# Calculated lattice parameter b and volume per atom of crystals of space group Pm that contain chlorine

Please find below the lattice parameter b and volume per atom of 8 crystals of space group Pm that contain chlorine, which I calculated with PET-OMat-S in UPET.

```
crystal     b (Å)  volume per atom (Å³)
Na2PH2Cl     3.59                18.719
Na2SbH2Cl    4.03                23.313
Na2AsH2Cl    3.77                20.410
LiCuBrCl     3.99                22.098
LaBrCl2      4.41                28.831
GeSnPb2Cl8   4.28                30.265
Li2PH2Cl     3.46                14.841
Ce2Br3Cl3    4.35                29.223
```

The volume per atom and the lattice parameter b tend to rise together: crystals with a larger volume per atom mostly show a larger lattice parameter b. This does not hold for GeSnPb2Cl8 and LaBrCl2. The volume per atom of GeSnPb2Cl8 is larger, at 30.265 Å³ against 28.831 Å³, but its lattice parameter b is smaller, at 4.28 Å against 4.41 Å.

Averaged over the 4 crystals that contain hydrogen, the volume per atom is 19.321 Å³. For the remaining crystals it is 27.604 Å³. The volume per atom increases steadily down the group in the series Na2PH2Cl 18.719 Å³, Na2AsH2Cl 20.410 Å³, Na2SbH2Cl 23.313 Å³. In the table, GeSnPb2Cl8 has the largest volume per atom and Li2PH2Cl the smallest volume per atom, with values of 30.265 Å³ and 14.841 Å³ respectively.